The table lists the mean nearest-neighbour distance, density and Fermi velocity of 6 crystals that contain germanium. The values were calculated with PBE in VASP.

```
crystal  structure  mean nearest-neighbour distance (Å)  density (g/cm³)  mean Fermi velocity (×10⁵ m/s)
HfRu2Ge     P4/mmm                                 2.70             12.1                           2.770
Mo2GeSn       P3m1                                 2.63              7.7                           3.493
ZnCo2Ge    Heusler                                 2.49              9.0                           2.835
Nb2GeC        R-3m                                 2.35              7.6                           5.118
NbInGeC        R3m                                 2.31              6.2                           5.531
MnGeN2        P3m1                                 1.92              5.7                           2.545
```

The density of HfRu2Ge is 12.1 g/cm³. This is the highest value in the table. The density of MnGeN2 is the lowest, at 5.7 g/cm³. The mean nearest-neighbour distance and the density tend to rise together. A larger mean nearest-neighbour distance usually goes with a higher density. Mo2GeSn and ZnCo2Ge are an exception. Mo2GeSn has the larger mean nearest-neighbour distance (2.63 Å against 2.49 Å). Yet its density is lower, at 7.7 g/cm³ against 9.0 g/cm³.